This table holds calculated shear modulus and lattice thermal conductivity at 300 K for 8 crystals that contain gallium. The method was PET-OMat-S, and the program UPET.

| crystal | shear modulus (GPa) | lattice thermal conductivity at 300 K (W/(m K)) |
|---|---|---|
| Al2GaP2N (Cm) | 57.96 | 29.27 |
| GaAlSb2 (R3m) | 29.05 | 28.07 |
| AlGa2In2As5 (I-4m2) | 31.24 | 14.92 |
| GaCuHg2Se4 (I-4) | 19.39 | 1.19 |
| GaSb (wurtzite) | 27.37 | 17.29 |
| GaAs (wurtzite) | 37.88 | 28.68 |
| AlGa2InSb4 (Amm2) | 24.21 | 11.44 |
| AlGa2SbP2 (I-4m2) | 37.41 | 16.45 |

In general, the lattice thermal conductivity at 300 K is higher where the shear modulus is higher. One departure from this concerns AlGa2In2As5 and GaSb. Although the shear modulus of AlGa2In2As5 is higher, at 31.24 GPa against 27.37 GPa, its lattice thermal conductivity at 300 K is lower, at 14.92 W/(m K) against 17.29 W/(m K). GaAs and AlGa2SbP2 have nearly the same shear modulus (37.88 GPa and 37.41 GPa) but clearly different values of lattice thermal conductivity at 300 K (28.68 W/(m K) and 16.45 W/(m K)).